Below are 11 crystals of three elements. For each one, unnamed-code calculations at the LDA level give the longitudinal speed of sound, shear modulus, transverse speed of sound and mean nearest-neighbour distance shown.

| crystal | structure | longitudinal speed of sound (km/s) | shear modulus (GPa) | transverse speed of sound (km/s) | mean nearest-neighbour distance (Å) |
|---|---|---|---|---|---|
| LuTaO4 | Pc | 5.201 | 73.6 | 2.714 | 1.94 |
| Zn3CdTe4 | P-43m | 3.716 | 22.5 | 1.936 | 2.63 |
| CuGeAs | half-Heusler | 4.479 | 26.6 | 1.956 | 2.54 |
| Zn2TeSe | P-4m2 | 4.157 | 28.2 | 2.206 | 2.48 |
| Nb2MoN3 | Cmcm | 8.481 | 203.2 | 4.775 | 2.16 |
| W3Mo5N8 | Pmm2 | 7.732 | 238.8 | 4.420 | 2.13 |
| Al2AsP | R3m | 6.712 | 44.2 | 3.752 | 2.37 |
| In4As3P | P-43m | 4.244 | 28.4 | 2.259 | 2.57 |
| In4PN3 | P-43m | 5.246 | 43.9 | 2.613 | 2.21 |
| Si3SnC4 | P-43m | 9.433 | 153.1 | 5.769 | 1.93 |
| Y2Te2Se | P-6m2 | 3.728 | 13.9 | 1.660 | 2.88 |

Y2Te2Se has the largest mean nearest-neighbour distance in the table, 2.88 Å, and Si3SnC4 has the smallest, 1.93 Å. Sort the table by transverse speed of sound, and the mean nearest-neighbour distance mostly decreases along it. Nb2MoN3 does not fit this tendency: its transverse speed of sound is higher than that of LuTaO4 (4.775 km/s against 2.714 km/s), yet its mean nearest-neighbour distance is larger, 2.16 Å against 1.94 Å.